The table below lists the mean nearest-neighbour distance, density, lattice parameter c and band gap of 10 crystals of space group P2 that contain chlorine, all calculated with PBE+D3(BJ) in GPAW 26.7.0. Calculations with PBE+D3(BJ) generally underestimate band gaps compared with measurement.

```
crystal,mean nearest-neighbour distance (Å),density (g/cm³),c (Å),band gap (eV)
ZrHfBr4Cl4,2.4681,4.1,6.441,2.89
HfTiBr6Cl2,2.4519,4.3,6.410,1.79
TaBiCl8,2.3973,3.8,6.496,2.25
ZrSnCl8,2.3959,3.0,6.317,2.40
HfSnCl8,2.3930,3.5,6.321,2.42
YTaCl8,2.3886,3.3,6.230,1.98
TaInCl8,2.3448,3.5,6.071,2.60
ZrTiCl8,2.3253,2.7,6.190,2.43
TaAsCl8,2.3165,3.3,6.335,2.24
TaGaCl8,2.2530,3.2,6.033,2.71
```

As a rule, mean nearest-neighbour distance and lattice parameter c rise together in this table. The tendency has exceptions, among them YTaCl8 and TaAsCl8. Although the mean nearest-neighbour distance of YTaCl8 is larger, at 2.3886 Å against 2.3165 Å, its lattice parameter c is smaller: 6.230 Å against 6.335 Å.